**Calculated density and volume per atom of crystals of space group R3m that contain nitrogen**

This table holds calculated density and volume per atom for 12 crystals of space group R3m that contain nitrogen. The method is PBE, the program VASP 6.6.1. Calculated with PBE, volumes are usually a little larger than measured and densities a little smaller.

| crystal | density (g/cm³) | volume per atom (Å³) |
|---|---|---|
| MgGe3N | 4.17 | 20.4 |
| Ga2AsN | 5.44 | 17.4 |
| Al3N | 2.27 | 17.4 |
| Ta3Si3N | 10.71 | 14.2 |
| ZrAl3B3N | 3.28 | 13.8 |
| ZrNb2N3 | 6.65 | 13.3 |
| LiGeN | 4.12 | 12.6 |
| Li3GeN | 2.85 | 12.5 |
| GaAlN2 | 4.62 | 11.2 |
| RuN | 8.81 | 10.8 |
| AlN | 3.33 | 10.2 |
| B3N | 2.82 | 6.8 |

The density is highest for Ta3Si3N and lowest for Al3N, at 10.71 g/cm³ and 2.27 g/cm³. Here the density says little about the volume per atom. Dividing the mean atomic mass (in u) by the volume per atom (in Å³) and multiplying by 1.6605 gives the density in g/cm³. Similar density does not mean similar volume per atom: MgGe3N and LiGeN have 4.17 g/cm³ and 4.12 g/cm³, but 20.4 Å³ and 12.6 Å³. Averaged over the 4 crystals that contain aluminium, the density is 3.38 g/cm³, against 5.70 g/cm³ for the others.